## Computed formation energy and lattice parameter a across crystals of space group Pm-3m that contain nitrogen

The table below lists formation energy and lattice parameter a for 13 crystals of space group Pm-3m that contain nitrogen. All values were calculated with LDA in SIESTA.

```
crystal	formation energy (eV/atom)	a (Å)
TiAl3N4	-1.8382	4.0810
Mg3H3N	-0.7096	4.1814
Ti4C3N	-1.3882	4.2465
HfTi3N4	-2.3832	4.2729
Sc3AlN	-1.4024	4.3366
Sc3InN	-1.4863	4.3792
ZrHf3N4	-2.4378	4.4791
Hf3InN4	-1.7123	4.5278
YSc3N	-0.8339	4.5293
Sc4SN3	-2.3121	4.6198
HfIn3N4	-0.5929	4.6365
ZrIn3N4	-0.6250	4.6490
Sc4S3N	-2.1964	4.9558
```

Here the formation energy and the lattice parameter a appear largely unrelated. On average, the lattice parameter a is 4.2001 Å for the 3 crystals that contain titanium and 4.5294 Å for the others.